# Band gap, electron affinity and ionisation energy for a set of films that contain tin

For 9 films that contain tin, we calculated the band gap, electron affinity and ionisation energy with HSE06@PBE as implemented in GPAW. Structural relaxation was carried out earlier with a separate method, LDA.

| crystal | crystal structure | film | band gap (eV) | electron affinity (eV) | ionisation energy (eV) |
|---|---|---|---|---|---|
| NaSnP(11-20) | P6_3mc | 3.8 Å | 1.227 | 2.901 | 4.13 |
| ZrSnS4(110) | Imma | 10.2 Å | 2.038 | 4.719 | 6.76 |
| HfSnO4(100) | Cmmm | 10.1 Å | 2.914 | 5.535 | 8.45 |
| CdSnO3(0001) | – | 15 Å, Cd at the surface | 3.113 | 4.410 | 7.52 |
| ZnSnO3(001) | C2/m | 17.4 Å | 3.139 | 5.959 | 9.10 |
| SnO2(100) | I4_1/amd | 8.0 Å | 3.296 | 4.951 | 8.25 |
| MgCd2Sn3O9(0001) | – | 15 Å, Mg at the surface | 3.300 | 4.054 | 7.35 |
| SnSiO4(100) | P-42_1m | 8.9 Å | 3.789 | 5.181 | 8.97 |
| Ba2SnO4(001) | I4/mmm | 13.2 Å | 4.056 | 0.940 | 5.00 |

ZnSnO3(001) shows the highest ionisation energy, 9.10 eV. At the other end, NaSnP(11-20) has the lowest ionisation energy, 4.13 eV. There is a tendency for the electron affinity to be larger where the ionisation energy is higher. CdSnO3(0001) and ZrSnS4(110) run against this tendency. CdSnO3(0001) has the higher ionisation energy of the two (7.52 eV against 6.76 eV), yet its electron affinity is smaller (4.410 eV against 4.719 eV).